### Calculated minimum direct gap and mean nearest-neighbour distance for crystals that contain tin

This section looks at 9 crystals that contain tin. For each of them, the minimum direct gap and mean nearest-neighbour distance were calculated with rVV10, using the unnamed code.

| crystal | structure | minimum direct gap (eV) | mean nearest-neighbour distance (Å) |
|---|---|---|---|
| GeSnSb4S8 | R-3m | 0.4 | 2.76 |
| SnS | Cmcm | 0.7 | 2.63 |
| FeSn2C6N6 | P-3 | 3.3 | 1.38 |
| Sn2O3 | C2/m | 1.6 | 2.11 |
| CdSn5S6 | Cmm2 | 0.4 | 2.69 |
| GeSnF4 | P2_1 | 4.1 | 2.03 |
| SnPbO2 | Pmm2 | 1.8 | 2.27 |
| SnPbO3 | P4mm | 1.7 | 2.17 |
| Zn3SnTeSe3 | Pm | 1.2 | 2.56 |

Of the crystals in the table, GeSnSb4S8 has the largest mean nearest-neighbour distance, at 2.76 Å, and FeSn2C6N6 has the smallest mean nearest-neighbour distance, at 1.38 Å. In most cases, a crystal with a larger mean nearest-neighbour distance has a smaller minimum direct gap. SnPbO2 departs from this tendency: its mean nearest-neighbour distance is larger than that of Sn2O3 (2.27 Å against 2.11 Å), yet its minimum direct gap is larger (1.8 eV against 1.6 eV).

Whether all of these crystals can be made is not something these calculations can show. Some of them exist only on paper.